Listed below are 13 crystals of two elements together with their densities of states near the Fermi level, as calculated with PBE in CP2K 2026.2. The crystal structures had been relaxed beforehand with PBEsol. The mean atomic mass is included for reference. It comes from the formula, not from the calculations.

| crystal | structure | mean atomic mass (u) | DOS within 0.2 eV of the Fermi level (states/eV per atom) |
|---|---|---|---|
| TiV | WC type | 49 | 1.73 |
| Ti3Pb | P6_3/mmc | 88 | 1.12 |
| Ti3Sn | P6_3/mmc | 66 | 1.04 |
| Zr3Hf | P-6m2 | 113 | 0.94 |
| Hf2Ni | I4/mcm | 139 | 0.92 |
| Fe2Ni | C2/m | 57 | 0.80 |
| Cu3Ru2 | R-3m | 79 | 0.76 |
| LaPt5 | P6/mmm | 186 | 0.72 |
| RuW7 | Im-3m | 173 | 0.68 |
| Cr3B4 | Immm | 28 | 0.64 |
| Nb2Se5 | I4/mmm | 83 | 0.52 |
| Zn2Si | cubic Laves | 53 | 0.38 |
| Si5Pb3 | Cm | 95 | 0.33 |

Knowing the mean atomic mass of a crystal here tells us little about its density of states near the Fermi level, since the two do not appear to be related in any clear way.